Values of mean nearest-neighbour distance, transverse speed of sound, formation energy and Young's modulus are given for 12 crystals of three elements. All were obtained from SevenNet-0 calculations performed with SevenNet.

\begin{tabular}{lrrrr}
\hline
crystal & mean nearest-neighbour distance (Å) & transverse speed of sound (km/s) & formation energy (eV/atom) & Young's modulus (GPa) \\
\hline
Sc3InO6 (Pm) & 2.077 & 3.180 & -2.96 & 122.82 \\
CdPb5Se6 (C2/m) & 2.976 & 1.575 & -0.56 & 50.10 \\
Zr2SiN4 (Cc) & 1.893 & 3.651 & -1.27 & 178.56 \\
Re2WMo5 (P-4m2) & 2.584 & 2.425 & -0.12 & 220.75 \\
Pb4Te3Se (Pmmm) & 3.207 & 1.626 & -0.47 & 52.84 \\
YGaN2 (P-4m2) & 2.101 & 2.608 & -0.85 & 94.15 \\
HfMo3N4 (P-3m1) & 2.201 & 3.413 & -0.70 & 322.08 \\
Nb5MoN6 (Cmmm) & 2.096 & 3.301 & -0.83 & 242.27 \\
AgPtMo2 (Pmm2) & 2.691 & 1.687 & 0.05 & 105.15 \\
InCu4Pd (F-43m) & 2.591 & 1.679 & -0.09 & 74.79 \\
Ni2SiGe (P2\_1/m) & 2.330 & 2.220 & -0.40 & 96.19 \\
In4Bi3As (P-43m) & 2.826 & 1.240 & -0.02 & 26.89 \\
\hline
\end{tabular}

The table shows a tendency for the transverse speed of sound to rise with the Young's modulus. Contrary to this tendency, the transverse speed of sound of Re2WMo5 (2.425 km/s) is lower than that of Sc3InO6 (3.180 km/s), even though the Young's modulus of Re2WMo5 (220.75 GPa) is higher than that of Sc3InO6 (122.82 GPa). The 4 crystals that contain molybdenum have a mean Young's modulus of 222.56 GPa, the others a mean of 87.04 GPa.